Below are 6 films that contain molybdenum with their work function, surface energy and mean nearest-neighbour distance. The values come from PBEsol calculations in GPAW.

```
crystal         crystal structure    film  work function (eV)  surface energy (J/m²)  mean nearest-neighbour distance (Å)
Zr3MoC4(010)                 C2/m   4.9 Å                 3.6                  3.247                               2.1427
Mo2C(010)                    Pbcn   6.0 Å                 4.3                  3.404                               2.0608
OsMo(11-20)               WC type   9.6 Å                 4.4                  3.211                               2.5893
InMo3Te3(0001)             P6_3/m  11.4 Å                 4.6                  0.923                               2.7693
WMo3(010)                    Immm   8.9 Å                 4.8                  3.243                               2.6456
NaMoF6(001)                 Fm-3m   8.3 Å                 5.5                  0.073                               1.9294
```

On the whole, the work function is smaller where the surface energy is higher. The tendency does not hold for Mo2C(010) and Zr3MoC4(010). Although Mo2C(010) has the higher surface energy of the two (3.404 J/m², 3.247 J/m²), its work function of 4.3 eV is larger than the 3.6 eV of Zr3MoC4(010). Zr3MoC4(010) and WMo3(010) have nearly the same surface energy (3.247 J/m² and 3.243 J/m²) but clearly different work functions (3.6 eV and 4.8 eV). The highest surface energy belongs to Mo2C(010) (3.404 J/m²) and the lowest to NaMoF6(001) (0.073 J/m²).